## Maximum zone-centre phonon frequency without LO shift and volume per atom across crystals that contain antimony

For 20 crystals that contain antimony, the maximum zone-centre phonon frequency without LO shift and volume per atom were calculated with PET-MAD-S 1.6. The calculations were run in UPET, and the results are collected in the table below. Unlike the other columns, the mean atomic mass comes from the formula alone.

```
crystal              mean atomic mass (u)  max. phonon at Γ, no LO shift (cm⁻¹)  volume per atom (Å³)
Al3GaSb4 (Amm2)                     79.71                                 329.5                 29.40
GaIn4Sb5 (Cm)                      113.78                                 199.1                 33.70
Al3In3Sb4As2 (P3m1)                 88.52                                 354.4                 29.95
GaIn3Sb4 (R3m)                     112.65                                 210.9                 33.50
InAuSb2 (P3m1)                     138.83                                 168.6                 31.84
AlGa7Sb8 (Pmm2)                     93.07                                 320.5                 28.99
Ga2InSb3As2P4 (P1)                  74.44                                 362.0                 24.76
Si3Sb4 (I-43d)                      81.61                                 348.6                 27.72
Ga5Sb4As (I-4m2)                    91.06                                 247.4                 27.63
Li2AgSbO4 (P-6m2)                   38.44                                 630.8                 13.16
AlIn3Sb3As (R3m)                   101.46                                 304.1                 31.75
Al3Ag5Sb4 (Pmm2)                    92.28                                 210.5                 21.06
GeSb2S4 (I-4m2)                     63.48                                 227.5                 23.22
Al3In3Sb4N2 (P3m1)                  78.37                                 711.1                 25.02
Pt4Bi7Sb (R3)                      197.08                                 152.5                 25.47
AlGa4Sb3As2 (R3m)                   82.10                                 361.2                 26.58
LaYSb2 (P4/mmm)                    117.83                                 147.6                 32.64
Cs2AuSbCl6 (P4/mmm)                 79.72                                 237.7                 31.96
In2SbP (P3m1)                       95.59                                 292.9                 30.12
Al6SbAs3N2 (P3m1)                   44.70                                 726.3                 19.19
```

Crystals with a higher maximum zone-centre phonon frequency without LO shift tend to have a lower mean atomic mass. The tendency does not hold for Al3In3Sb4As2 and GeSb2S4: Al3In3Sb4As2 has the higher maximum zone-centre phonon frequency without LO shift, 354.4 cm⁻¹ against 227.5 cm⁻¹, but a higher mean atomic mass, 88.52 u against 63.48 u. The maximum zone-centre phonon frequency without LO shift ranges from 147.6 cm⁻¹ for LaYSb2 to 726.3 cm⁻¹ for Al6SbAs3N2.